Using UPET 0.3.1 with PET-OMat-S, the density and volume per atom were calculated for 8 crystals with the half-Heusler structure that contain phosphorus, and the results are collected below. Mean atomic mass is included as a quantity fixed by the formula, independent of the calculations.

```
crystal  density (g/cm³)  mean atomic mass (u)  volume per atom (Å³)
VFeP                 6.0                    46                12.625
ZnCuP                5.8                    53                15.221
ZrCoP                6.5                    60                15.361
LiZnP                3.6                    34                15.844
MnPtP                9.3                    94                16.716
TmNiP                8.4                    86                17.043
LiMgP                1.9                    21                18.049
LiCdP                4.3                    50                19.194
```

Among the crystals listed, LiCdP has the largest volume per atom (19.194 Å³) and VFeP the smallest (12.625 Å³). No clear relation between volume per atom and density is evident in this table. Density follows directly from two quantities: the mean atomic mass and the volume per atom. The first divided by the second, in u and Å³, and then multiplied by 1.6605, yields the density in g/cm³.